# Formation energy and maximum atomic spin moment of crystals of space group Pm

For 9 crystals of space group Pm, formation energy and maximum atomic spin moment were computed. The method was PBEsol, and the program was VASP 6.6.1. The table shows the results.

| crystal | formation energy (eV/atom) | max. spin moment of an atom (μB) |
|---|---|---|
| Fe3NiCuPt | 0.009 | 2.6 |
| Co10NiPd5 | 0.055 | 1.8 |
| Mn3CoB4 | -0.506 | 1.8 |
| Mg3Co5O8 | -1.399 | 2.6 |
| Co6Ni2SiGe3 | -0.320 | 0.6 |
| CeBrCl2 | -2.171 | 1.0 |
| Gd3YSc4O12 | -3.638 | 6.8 |
| Fe7Ni3Rh4 | -0.003 | 2.6 |
| TaNbIr4Mo2Si4 | -0.722 | 0.3 |

The maximum atomic spin moment is largest for Gd3YSc4O12 (6.8 μB) and smallest for TaNbIr4Mo2Si4 (0.3 μB). No clear link between the maximum atomic spin moment and the formation energy appears here.